# A comparison of longitudinal speed of sound, heat capacity at 300 K and isotopically pure lattice thermal conductivity at 300 K across crystals that contain sulfur

Using PBEsol in VASP 6.6.1, I worked out the longitudinal speed of sound, heat capacity at 300 K and isotopically pure lattice thermal conductivity at 300 K for 9 crystals that contain sulfur, and these calculated values make up the table below.

| crystal | structure | longitudinal speed of sound (km/s) | isobaric heat capacity at 300 K (J/(K·mol of atoms)) | lattice thermal conductivity at 300 K, single isotopes (W/(m K)) |
|---|---|---|---|---|
| Hg4TeS3 | P-43m | 3.07 | 23.84 | 0.5 |
| HgS | zinc blende | 3.27 | 23.50 | 1.7 |
| CdHgS2 | P-4m2 | 3.65 | 23.32 | 2.1 |
| Zn4TeS3 | P-43m | 4.84 | 23.16 | 15.8 |
| MgCdS2 | P3m1 | 4.84 | 22.60 | 12.6 |
| MgZn2S3 | P3m1 | 5.57 | 22.36 | 17.3 |
| SrCaS2 | P4/mmm | 5.75 | 23.84 | 10.5 |
| Zn2BeS3 | P3m1 | 6.07 | 21.41 | 24.5 |
| Li2S | antifluorite | 7.20 | 21.27 | 13.8 |

Li2S comes out with the highest longitudinal speed of sound in the table, 7.20 km/s, whilst Hg4TeS3 has the lowest longitudinal speed of sound, 3.07 km/s. Broadly speaking, the longitudinal speed of sound and the isotopically pure lattice thermal conductivity at 300 K rise together, though there are some exceptions. One exception concerns SrCaS2 and Zn4TeS3. The longitudinal speed of sound is higher for SrCaS2 (5.75 km/s) than for Zn4TeS3 (4.84 km/s), while the isotopically pure lattice thermal conductivity at 300 K of SrCaS2, at 10.5 W/(m K), is lower than that of Zn4TeS3, at 15.8 W/(m K). Taking the 3 crystals that contain mercury on their own gives a mean longitudinal speed of sound of 3.33 km/s, while the rest of the table averages 5.71 km/s.